We ran PBE+D3(BJ) calculations in VASP for 11 point defects in crystals that contain sulfur. The table shows the resulting maximum gap near the Fermi level and substitution energy.

```
crystal      crystal structure                      defect  max. gap near the Fermi level (eV)  substitution energy (eV)
W4SeS7                    P3m1  Ta-doped, cell of 48 atoms                                0.53                    -0.697
Sn4Se3S5                    Cm  Cl-doped, cell of 24 atoms                                0.62                    -0.481
SnS2                    P6_3mc  Cl-doped, cell of 24 atoms                                1.02                    -0.238
Bi2Sb2Se3S3                R3m  Cl-doped, cell of 30 atoms                                0.21                    -0.196
Mo2Se3S                   P3m1  Sc-doped, cell of 24 atoms                                0.35                     0.340
Zr2SeS3                   P3m1   I-doped, cell of 24 atoms                                0.24                     0.537
PtSn2S6                  P-3m1  Cl-doped, cell of 36 atoms                                0.70                     0.773
WMo3Se7S                  P3m1  Br-doped, cell of 36 atoms                                0.49                     1.022
W2Mo2Se7S                   Cm   I-doped, cell of 24 atoms                                0.54                     1.412
Ga3InS4                   P3m1  Si-doped, cell of 32 atoms                                1.04                     1.633
MoS2                  P6_3/mmc  In-doped, cell of 24 atoms                                0.41                     5.576
```

Knowing the substitution energy of a crystal in this table does not help you guess its maximum gap near the Fermi level. 7 crystals in the table contain selenium. Their mean maximum gap near the Fermi level is 0.43 eV. For the others, the mean is 0.79 eV. Of all crystals in the table, Si-doped Ga3InS4 has the largest maximum gap near the Fermi level (1.04 eV). Cl-doped Bi2Sb2Se3S3 has the smallest maximum gap near the Fermi level (0.21 eV).